**Calculated shear modulus and longitudinal speed of sound of crystals of space group Cm**

The table lists the shear modulus and longitudinal speed of sound of 12 crystals of space group Cm. All values were calculated with GFN1-xTB in tblite 0.8.0.

| crystal | shear modulus (GPa) | longitudinal speed of sound (km/s) |
|---|---|---|
| Si4GeC5 | 132 | 10.238 |
| Al4GaIn3As2P6 | 27 | 5.225 |
| AlInP2 | 30 | 5.551 |
| NbSi3Ge2C2 | 38 | 5.568 |
| Ge7Sn | 29 | 4.544 |
| Si4PbC5 | 117 | 8.100 |
| Ga4SbAs2P | 29 | 4.484 |
| Si2GeSn5 | 19 | 4.056 |
| Si4SnC5 | 122 | 9.259 |
| AlGa6As5P2 | 30 | 4.656 |
| Al5AsP4 | 36 | 6.762 |
| SiGe9Sn2 | 30 | 4.659 |

Of all crystals in the table, Si4GeC5 has the highest longitudinal speed of sound, at 10.238 km/s. The lowest longitudinal speed of sound belongs to Si2GeSn5, at 4.056 km/s. As a tendency, the shear modulus is higher in crystals whose longitudinal speed of sound is higher. This does not hold for every pair. Al4GaIn3As2P6 and AlGa6As5P2 go against this tendency. The longitudinal speed of sound of Al4GaIn3As2P6 is higher, 5.225 km/s against 4.656 km/s. Yet its shear modulus is lower, 27 GPa against 30 GPa. Among the crystals, 4 contain carbon. Their mean longitudinal speed of sound is 8.291 km/s, against 4.992 km/s for the rest.